## Calculated band gaps for crystals that contain oxygen

Calculated values of band gaps for 7 crystals that contain oxygen follow. Method: r2SCAN+D3(BJ), program: GPAW 26.7.0. All geometries come from a prior relaxation with PBE+D3(BJ). The mean atomic mass is not a calculated result. It follows from the formula.

| crystal | mean atomic mass (u) | band gap (eV) |
|---|---|---|
| AlCuO2 (P4/mmm) | 30.6 | 0.00 |
| As2IBrO2 (P4mm) | 64.8 | 0.57 |
| In2IBrO2 (P4mm) | 78.1 | 0.29 |
| Sb2IBrO2 (P4mm) | 80.4 | 1.50 |
| AgBiO2 (P4mm) | 87.2 | 0.31 |
| Bi2IBrO2 (P4mm) | 109.5 | 1.95 |
| Bi2Se2O (P4/nmm) | 118.4 | 0.96 |

The band gap and the mean atomic mass tend to increase together across the table. The trend breaks for As2IBrO2 and In2IBrO2. Although the band gap of As2IBrO2 is larger, at 0.57 eV against 0.29 eV, its mean atomic mass of 64.8 u is lower than the 78.1 u of In2IBrO2. Going down the group gives a band gap that grows at each step: As2IBrO2 0.57 eV, Sb2IBrO2 1.50 eV, Bi2IBrO2 1.95 eV.